# Effective hole mass, elastic constant C12, elastic constant C44 and formation energy for a set of crystals of space group I-4m2

Calculations with PBE, carried out in VASP 6.6.1, provide the effective hole mass, elastic constant C12, elastic constant C44 and formation energy of the 11 crystals of space group I-4m2 listed in the table below.

```
crystal      hole mass (mₑ)  C12 (GPa)  C44 (GPa)  formation energy (eV/atom)
Ga2TlP3                 0.1       22.4         50                       −0.18
AlGa2As3                0.1       21.0         51                       −0.39
Al2GaSbAs2              0.1       20.8         44                       −0.30
Al3SbAs2                0.2       23.2         44                       −0.35
Zn4BeSe5                0.3       26.6         40                       −0.70
Al4GaP5                 0.3       30.9         61                       −0.59
Zn5TeS4                 0.5       29.2         39                       −0.70
Ti3Pt3SiGe2             0.7       86.5         83                       −0.89
Ti3NiPt2Ge3             0.7       79.7         84                       −0.79
LaTi2TaO8               1.4       72.4         33                       −2.99
HfGeO4                  3.9       93.7         46                       −2.51
```

Among these crystals, the elastic constant C44 is highest for Ti3NiPt2Ge3 (84 GPa) and lowest for LaTi2TaO8 (33 GPa). For the crystals considered here, the elastic constant C44 and the elastic constant C12 vary largely independently of each other.